## Results for crystals that contain calcium: volume per atom and density

This table holds volume per atom and density for 10 crystals that contain calcium. The values come from PBE calculations run in VASP 6.6.1. The column for mean atomic mass is taken from the formula, not from the calculations.

| crystal | volume per atom (Å³) | density (g/cm³) | mean atomic mass (u) |
|---|---|---|---|
| CaZnAl5Si9 (P1) | 16.3 | 3.14 | 31 |
| CaC3 (I4/mmm) | 11.1 | 2.86 | 19 |
| CaBi (WC type) | 33.5 | 6.18 | 125 |
| Ca3Tc (Cu3Au type) | 27.4 | 3.30 | 54 |
| CaPtS3 (P4mm) | 22.5 | 4.89 | 66 |
| CaB12 (Im-3m) | 8.5 | 2.54 | 13 |
| CaNdAu3 (cubic perovskite) | 28.6 | 9.00 | 155 |
| Ca2I (R3m) | 37.8 | 3.03 | 69 |
| CaS (I4/mmm) | 22.5 | 2.67 | 36 |
| Ca2Se (F-43m) | 35.0 | 2.52 | 53 |

For the volume per atom, the two ends of the table are CaB12 at 8.5 Å³ and Ca2I at 37.8 Å³. In most pairs, the crystal with the higher mean atomic mass also has the larger volume per atom. An exception appears with CaPtS3 (mean atomic mass 66 u, volume per atom 22.5 Å³) and Ca2Se (mean atomic mass 53 u, volume per atom 35.0 Å³): the crystal with the higher mean atomic mass, CaPtS3, has the smaller volume per atom. We find a further exception in CaNdAu3 and Ca2I. Here CaNdAu3 has the higher mean atomic mass, 155 u versus 69 u, while its volume per atom of 28.6 Å³ is smaller than the value of 37.8 Å³ for Ca2I.